## Computed volumes per atom for a set of crystals of three elements

We calculated the volumes per atom of 13 crystals of three elements at the PBEsol level with SIESTA. The values are listed in the table below. The mean atomic mass requires no calculation, being determined by the composition of each crystal.

| crystal | structure | volume per atom (Å³) | mean atomic mass (u) |
|---|---|---|---|
| Cd8TeSe7 | P3m1 | 29.445 | 99 |
| La2TeS | P4/mmm | 29.201 | 109 |
| CuAgSn2 | P-3m1 | 20.665 | 102 |
| Cs2ZrF6 | P-3m1 | 18.884 | 52 |
| CuAg2Sn | P2_1/m | 16.956 | 99 |
| PdPtSi2 | Pmn2_1 | 14.801 | 89 |
| CuAg2Rh | Cmmm | 14.660 | 96 |
| AgReO4 | I4_1/a | 13.578 | 60 |
| TaWO5 | Amm2 | 13.430 | 64 |
| NaFeN | P6_3mc | 12.444 | 31 |
| MgZn3O4 | Pmc2_1 | 11.827 | 36 |
| WMo3N4 | P-3m1 | 9.926 | 66 |
| GaBN2 | R3m | 8.655 | 27 |

The mean atomic mass and the volume per atom are positively correlated in this set, in that a higher mean atomic mass usually goes together with a larger volume per atom. The trend does not hold for CuAg2Rh and Cs2ZrF6. The mean atomic mass is higher for CuAg2Rh (96 u) than for Cs2ZrF6 (52 u), but the volume per atom of CuAg2Rh, 14.660 Å³, is smaller than the 18.884 Å³ of Cs2ZrF6. Cd8TeSe7 shows the largest volume per atom of all entries, 29.445 Å³. At the other end of the range lies GaBN2, with 8.655 Å³. Taking the 3 entries that contain nitrogen separately, we obtain a mean volume per atom of 10.342 Å³, against 18.345 Å³ for the rest of the table.